Calculations with MACE-MPA-0+D3(BJ), run in MACE, supplied the shear modulus and Debye temperature of the 15 crystals of space group Cm collected in the table below. The mean atomic mass shown alongside follows from the formula alone and is not a calculated result.

| crystal | shear modulus (GPa) | mean atomic mass (u) | elastic Debye temperature (K) |
|---|---|---|---|
| Ga3InO6 | 50.89 | 42.00 | 426.7 |
| Hf2TiVO8 | 41.58 | 48.65 | 370.5 |
| GaIn4Sb2As3 | 19.98 | 99.73 | 204.1 |
| LuAl2InO6 | 67.21 | 43.97 | 483.5 |
| TaNb2P3 | 130.51 | 76.61 | 528.4 |
| Al3In3SbAs2P3 | 29.47 | 65.83 | 296.2 |
| ZrTi5N4O6 | 71.82 | 30.16 | 603.1 |
| GaAlSb2 | 25.98 | 85.06 | 249.8 |
| Ga5InAs5P | 32.71 | 72.42 | 293.5 |
| Zn3In3As2PTe3 | 21.85 | 92.02 | 220.1 |
| Y2Sc3GaN6 | 107.23 | 38.87 | 644.8 |
| Al3In3Sb3As2P | 22.75 | 80.96 | 238.9 |
| MgCd2HgTe4 | 11.49 | 120.01 | 145.5 |
| Sc3AlO6 | 53.49 | 25.78 | 565.7 |
| In2SiGeO7 | 51.48 | 40.21 | 447.3 |

There is a general trend linking the two properties. Crystals whose Debye temperature is higher mostly have a shear modulus that is higher too. The trend does not always hold. ZrTi5N4O6 has a higher Debye temperature than TaNb2P3 (603.1 K against 528.4 K), yet its shear modulus is lower: 71.82 GPa compared with 130.51 GPa.

At one end of the range stands TaNb2P3, whose shear modulus of 130.51 GPa is the highest here. At the other end is MgCd2HgTe4, with 11.49 GPa. Among the 5 entries that contain arsenic, the mean shear modulus is 25.35 GPa, while for the others it is 61.17 GPa.